## Crystals with the spinel structure, calculated elastic constant C12 and lattice parameter a

Calculated elastic constant C12 and lattice parameter a of 16 crystals with the spinel structure (MACE-MPA-0, MACE).

| crystal | C12 (GPa) | a (Å) |
|---|---|---|
| Hf2SiN4 | 168.07 | 8.65 |
| MgNi2O4 | 162.75 | 8.34 |
| Zr2SiN4 | 157.37 | 8.73 |
| Al2CuO4 | 152.91 | 8.17 |
| MgCr2O4 | 132.36 | 8.47 |
| MgIr2O4 | 130.83 | 8.70 |
| Ga2CuO4 | 124.54 | 8.44 |
| TiNi2O4 | 121.45 | 8.43 |
| Fe2HgS4 | 85.64 | 9.98 |
| CaMn2Se4 | 59.10 | 11.21 |
| Lu2CdS4 | 54.90 | 11.14 |
| Lu2ZnS4 | 53.44 | 10.83 |
| Ni2CuTe4 | 53.30 | 10.86 |
| Lu2HgS4 | 51.02 | 11.19 |
| Cr2FeTe4 | 32.52 | 11.33 |
| FeNi2Te4 | 23.81 | 10.64 |

Hf2SiN4 has the highest elastic constant C12 (168.07 GPa), FeNi2Te4 the lowest elastic constant C12 (23.81 GPa). Crystals with a larger lattice parameter a mostly have a lower elastic constant C12. Zr2SiN4 is an exception: its lattice parameter a is larger than that of TiNi2O4 (8.73 Å against 8.43 Å), yet its elastic constant C12 is higher (157.37 GPa against 121.45 GPa).